Results for crystals that contain palladium: volume per atom, minimum optical phonon frequency and maximum zone-centre phonon frequency without LO shift

SevenNet calculations at the SevenNet-l3i5 level provide the volume per atom, minimum optical phonon frequency and maximum zone-centre phonon frequency without LO shift listed here for 13 crystals that contain palladium. Unlike the other columns, the mean atomic mass comes directly from the formula.

| crystal | structure | volume per atom (Å³) | min. optical phonon at Γ (cm⁻¹) | max. phonon at Γ, no LO shift (cm⁻¹) | mean atomic mass (u) |
|---|---|---|---|---|---|
| PdIrRe6 | P-6m2 | 14.9 | 45.61 | 221.09 | 177 |
| Mg3Au8Pd | P-4m2 | 19.6 | -48.19 | 215.33 | 146 |
| MnPd9Pt2 | P-3m1 | 15.3 | 71.54 | 204.63 | 117 |
| Pd8SiGe3 | P-6m2 | 15.2 | 39.17 | 277.20 | 91 |
| NiCuAgPd | Cm | 14.2 | 91.10 | 232.56 | 84 |
| FeCoNi3Pd3 | P-4m2 | 12.8 | 77.45 | 241.48 | 76 |
| NiPd2PtSi4 | Pm | 14.5 | 48.76 | 360.68 | 72 |
| CoNi6Pd | R-3m | 11.5 | 72.51 | 248.67 | 65 |
| Ni3Pd2RuSi3 | Amm2 | 12.6 | 94.18 | 386.23 | 64 |
| LiGa2Pd | Heusler | 14.9 | 110.38 | 330.11 | 63 |
| NiPdSi2 | Pmn2_1 | 13.7 | 77.75 | 366.51 | 55 |
| NiPd3Si8 | Cmmm | 15.5 | 39.07 | 325.92 | 50 |
| FePdSi4 | R-3m | 14.2 | 90.15 | 408.01 | 46 |

The highest minimum optical phonon frequency in the table belongs to LiGa2Pd (110.38 cm⁻¹), the lowest to Mg3Au8Pd (-48.19 cm⁻¹). Minimum optical phonon frequency and volume per atom tend to move in opposite directions here: a larger volume per atom mostly comes with a lower minimum optical phonon frequency. Against the tendency, LiGa2Pd has a larger volume per atom than CoNi6Pd (14.9 Å³ against 11.5 Å³) and still a minimum optical phonon frequency that is higher, 110.38 cm⁻¹ against 72.51 cm⁻¹. In the phonon table, negative frequencies stand for imaginary ones, which indicates that the structure is not stable in this form. These results do not establish that all of the crystals can be made, and some exist only on paper.